The band gap, electron affinity and mean nearest-neighbour distance of films that contain lead

Set out below are the band gap, electron affinity and mean nearest-neighbour distance of 12 films that contain lead. Every value was calculated with Quantum ESPRESSO, using PBEsol.

| crystal | crystal structure | film | band gap (eV) | electron affinity (eV) | mean nearest-neighbour distance (Å) |
|---|---|---|---|---|---|
| PbF2(111) | fluorite | 3.4 Å | 3.5 | 3.2 | 2.54 |
| PbCl2(100) | Pnma | 7.5 Å | 2.8 | 2.9 | 2.74 |
| CdPbSeS(11-20) | R3m | 6.1 Å | 2.0 | 3.2 | 2.60 |
| MgPbSeS(11-20) | R3m | 8.0 Å | 1.7 | 3.3 | 2.55 |
| ZnPbS2(11-20) | R3m | 7.8 Å | 1.7 | 3.5 | 2.39 |
| PbI2(001) | rutile | 7.1 Å | 1.6 | 4.1 | 3.10 |
| Pb5TeSe2S2(100) | I4mm | 4.3 Å | 1.5 | 3.3 | 2.80 |
| Pb4SeS3(11-20) | R-3m | 8.4 Å | 1.2 | 3.4 | 2.74 |
| CdPb4Te4S(11-20) | R3m | 8.8 Å | 0.9 | 3.8 | 2.88 |
| SiGePbC(11-20) | R3m | 3.8 Å | 0.8 | 4.0 | 2.04 |
| YAuPb(110) | half-Heusler | 4.8 Å | 0.4 | 3.5 | 2.81 |
| Pb3Te2Se(10-10) | P-3m1 | 11.6 Å | 0.4 | 4.2 | 3.00 |

- In most cases, the crystal with the larger electron affinity of a given pair is the one with the smaller band gap.
- Compare PbI2(001) with YAuPb(110). With 4.1 eV against 3.5 eV, PbI2(001) has a larger electron affinity, yet its band gap of 1.6 eV is larger than the 0.4 eV of YAuPb(110).
- The 3 crystals that contain tellurium have a mean band gap of 0.9 eV, the remainder one of 1.7 eV.